## Values of distance to the site's neighbours, change in volume per atom and maximum gap near the Fermi level for point defects in crystals that contain arsenic

The table lists 10 point defects in crystals that contain arsenic together with their distance to the site's neighbours, change in volume per atom and maximum gap near the Fermi level. All values were calculated with PBEsol in VASP.

| crystal | crystal structure | defect | mean distance to neighbours (Å) | change in volume (%) | max. gap near the Fermi level (eV) |
|---|---|---|---|---|---|
| GaAlAs2 | R3m | Mg-doped, cell of 28 atoms | 2.5547 | 1.035 | 0.717 |
| Ga2InAsP2 | P3m1 | S-doped, cell of 24 atoms | 2.5023 | 1.321 | 0.331 |
| AlGa2InAs4 | Pm | 6.25% Se | 2.6092 | 1.066 | 0.222 |
| BaZnAsF | P4/nmm | 12.5% O | 2.4667 | 0.921 | 0.366 |
| Ca3AsCl3 | Pm-3m | S-doped, cell of 28 atoms | 2.7161 | -0.102 | 1.801 |
| AlGa4As5 | I-4 | S-doped, cell of 30 atoms | 2.4657 | 0.583 | 0.623 |
| AlGa2As3 | P3m1 | Se-doped, cell of 24 atoms | 2.5582 | 1.030 | 0.661 |
| Na3AsSe3 | R3c | Sn-doped, cell of 28 atoms | 2.6187 | 0.149 | 1.224 |
| Al3In2As5 | Imm2 | 10% Ge | 2.5375 | 0.220 | 0.343 |
| Al6Sb3As2P | P31m | Sn-doped, cell of 36 atoms | 2.7379 | 1.148 | 0.229 |

Sorting the rows by maximum gap near the Fermi level reveals a pattern. Crystals whose maximum gap near the Fermi level is larger tend to have a change in volume per atom that is smaller, though not in every case. The tendency does not hold everywhere. Take Mg-doped GaAlAs2 and Al3In2As5 with 10% Ge. The maximum gap near the Fermi level of Mg-doped GaAlAs2 is 0.717 eV and that of Al3In2As5 with 10% Ge is 0.343 eV, so Mg-doped GaAlAs2 has the larger maximum gap near the Fermi level. Even so, the change in volume per atom of Mg-doped GaAlAs2 is larger than that of Al3In2As5 with 10% Ge, 1.035 % compared with 0.220 %. S-doped Ga2InAsP2 and AlGa2InAs4 with 6.25% Se also go against the tendency. With 0.331 eV, the maximum gap near the Fermi level of S-doped Ga2InAsP2 is larger than the 0.222 eV of AlGa2InAs4 with 6.25% Se. Its change in volume per atom, however, is larger, at 1.321 % compared with 1.066 %. The 5 crystals that contain gallium have a mean change in volume per atom of 1.007 %. For the rest, the mean is 0.467 %.